**Effective electron masses of crystals that contain scandium**

The table below lists the effective electron masses of 11 crystals that contain scandium, as calculated with PBE in VASP 6.6.1. The mean atomic mass is included for reference. It is derived from the composition, not calculated.

| crystal | structure | mean atomic mass (u) | electron mass (mₑ) |
|---|---|---|---|
| ScAl2BN4 | Pm | 20.72 | 0.491 |
| ScAlO3 | C2/m | 23.99 | 1.401 |
| Sc4GaN5 | R-3m | 31.96 | 0.316 |
| Sc5In3N8 | Pmm2 | 42.58 | 0.341 |
| ScGaInN3 | I4mm | 45.25 | 0.111 |
| YSc2In2N5 | I4mm | 47.85 | 0.187 |
| ScIn3O6 | Cm | 48.54 | 0.246 |
| SrScCuS3 | Cmcm | 48.72 | 0.785 |
| ScBiO3 | I4/mcm | 60.39 | 0.314 |
| Lu2ScInN4 | R3m | 70.72 | 0.381 |
| Sc2GaInSe6 | R3 | 74.83 | 0.425 |

With 1.401 mₑ, ScAlO3 shows the largest effective electron mass of the set, while ScGaInN3, with 0.111 mₑ, shows the smallest. Comparing the mean atomic mass with the effective electron mass across the table reveals no evident trend. Averaged over the 6 crystals that contain indium, the effective electron mass is 0.282 mₑ. For the others it is 0.661 mₑ. With almost equal mean atomic mass, namely 48.54 u for ScIn3O6 and 48.72 u for SrScCuS3, the two crystals nevertheless show a clear difference in effective electron mass: 0.246 mₑ and 0.785 mₑ.